These are my PET-MAD-S 1.6+D3(BJ) results from UPET for 12 crystals that contain arsenic, listing the elastic constant C13, elastic constant C12, maximum zone-centre phonon frequency without LO shift and elastic constant C11 of each.

\begin{tabular}{lrrrr}
\hline
crystal & C13 (GPa) & C12 (GPa) & max. phonon at Γ, no LO shift (cm⁻¹) & C11 (GPa) \\
\hline
AlGa4As5 (I-4) & 49.7 & 40.25 & 352.9 & 114.4 \\
Ga6InAs7 (R3m) & 30.3 & 37.83 & 280.3 & 119.8 \\
Al6As5P (P3m1) & 33.1 & 50.15 & 447.3 & 134.8 \\
SnPbAsP (R3m) & 7.0 & 22.94 & 369.6 & 69.3 \\
Al4SbAs3 (R3m) & 33.4 & 41.08 & 380.8 & 118.0 \\
AlTlAsP (P3m1) & 35.2 & 50.46 & 376.8 & 105.0 \\
SrSiAs2 (I-42d) & 33.6 & 50.01 & 415.7 & 124.1 \\
Al2AsP (R3m) & 37.0 & 46.31 & 421.1 & 142.7 \\
MoAsF (R3m) & 17.4 & 48.47 & 468.3 & 128.8 \\
AlIn6As7 (R3m) & 35.2 & 43.06 & 367.9 & 100.1 \\
AlIn4As5 (R3m) & 35.4 & 43.20 & 369.1 & 101.9 \\
AlGaSbAs (R3m) & 31.0 & 38.08 & 333.8 & 110.9 \\
\hline
\end{tabular}

Crystals with a higher maximum zone-centre phonon frequency without LO shift mostly have a higher elastic constant C12 as well, though not in every case. It doesn't hold for every pair. For SnPbAsP I get a maximum zone-centre phonon frequency without LO shift of 369.6 cm⁻¹ and an elastic constant C12 of 22.94 GPa, for AlGa4As5 a maximum zone-centre phonon frequency without LO shift of 352.9 cm⁻¹ and an elastic constant C12 of 40.25 GPa, so SnPbAsP has the higher maximum zone-centre phonon frequency without LO shift but its elastic constant C12 is lower. Of all the entries, MoAsF comes out with the highest maximum zone-centre phonon frequency without LO shift (468.3 cm⁻¹), while the lowest maximum zone-centre phonon frequency without LO shift belongs to Ga6InAs7 (280.3 cm⁻¹). The mean maximum zone-centre phonon frequency without LO shift is 322.3 cm⁻¹ among the 3 crystals that contain gallium, against 401.8 cm⁻¹ among those that don't. SnPbAsP and AlTlAsP have nearly the same maximum zone-centre phonon frequency without LO shift (369.6 cm⁻¹ and 376.8 cm⁻¹), but their elastic constant C12 differs clearly: 22.94 GPa against 50.46 GPa.